This table lists 8 films that contain arsenic with their ionisation energy and minimum direct gap. All values were calculated with PBE0@PBE in GPAW 26.7.0. All structures were first relaxed with r2SCAN, and these relaxed structures were used here.

| crystal | crystal structure | film | ionisation energy (eV) | minimum direct gap (eV) |
|---|---|---|---|---|
| GaAs(0001) | R-3m | 6.7 Å | 5.290 | 2.716 |
| AlAs(110) | zinc blende | 6.0 Å | 6.154 | 1.909 |
| GaB2As3(100) | Imm2 | 3.6 Å | 6.075 | 3.102 |
| Al4As3P(010) | Cm | 7.9 Å | 6.348 | 3.149 |
| Al2GaInSbAs3(010) | Cm | 6.2 Å | 5.784 | 1.742 |
| AlIn2AsP2(010) | Cm | 4.1 Å | 6.289 | 3.351 |
| Ga3AlAs4(11-20) | P3m1 | 8.0 Å | 5.987 | 2.999 |
| Al3As2P(010) | Imm2 | 17.9 Å | 6.191 | 2.854 |

Sorting by ionisation energy brings out a trend: the minimum direct gap is mostly larger where the ionisation energy is higher, even if not in every case. Not every pair follows this. AlAs(110) has a higher ionisation energy than Ga3AlAs4(11-20), 6.154 eV against 5.987 eV, yet its minimum direct gap is smaller: 1.909 eV against 2.999 eV. In the comparison of Al3As2P(010) with GaB2As3(100), the tendency breaks down as well. The ionisation energy is higher for Al3As2P(010) (6.191 eV) than for GaB2As3(100) (6.075 eV), but the minimum direct gap of Al3As2P(010), 2.854 eV, is smaller than the 3.102 eV found for GaB2As3(100). Averaged over the 4 crystals that contain gallium, the ionisation energy is 5.784 eV, against 6.245 eV for the rest. Of all entries, Al4As3P(010) has the highest ionisation energy (6.348 eV) and GaAs(0001) the lowest (5.290 eV). Similar ionisation energy (6.154 eV for AlAs(110), 6.191 eV for Al3As2P(010)) goes here with a clearly different minimum direct gap (1.909 eV and 2.854 eV).